This table covers 13 crystals that contain cobalt. It shows formation energy and mean nearest-neighbour distance. Each value is a PET-OMat-S result from UPET.

| crystal | structure | formation energy (eV/atom) | mean nearest-neighbour distance (Å) |
|---|---|---|---|
| TiAlCoRh | Pmmm | -0.72 | 2.576 |
| NbCoNiSi2 | I-4m2 | -0.56 | 2.353 |
| CoPdSi | P-62m | -0.51 | 2.353 |
| Co3PtGe4 | Pm | -0.28 | 2.382 |
| ZnCo2Te4 | spinel | -0.21 | 2.596 |
| CrCoGe | P6_3/mmc | -0.10 | 2.414 |
| CoNiPt4 | P4/nmm | -0.09 | 2.629 |
| Co3InN | Pm-3m | -0.07 | 2.085 |
| CoRh2Ir | Pmm2 | 0.02 | 2.648 |
| AlInCo2Cu2 | P-6m2 | 0.04 | 2.435 |
| FeCo | I4_1/amd | 0.04 | 2.467 |
| Co4NiPd3 | Amm2 | 0.06 | 2.528 |
| Co7Cu | P4/mmm | 0.07 | 2.480 |

- Mean nearest-neighbour distance spans from 2.085 Å for Co3InN to 2.648 Å for CoRh2Ir. So CoRh2Ir has the largest mean nearest-neighbour distance and Co3InN the smallest mean nearest-neighbour distance.
- Knowing the mean nearest-neighbour distance of a crystal here does not help predict its formation energy.
- Compare TiAlCoRh with ZnCo2Te4. Their mean nearest-neighbour distance values, 2.576 Å and 2.596 Å, nearly match. Their formation energy values, -0.72 eV/atom and -0.21 eV/atom, clearly do not.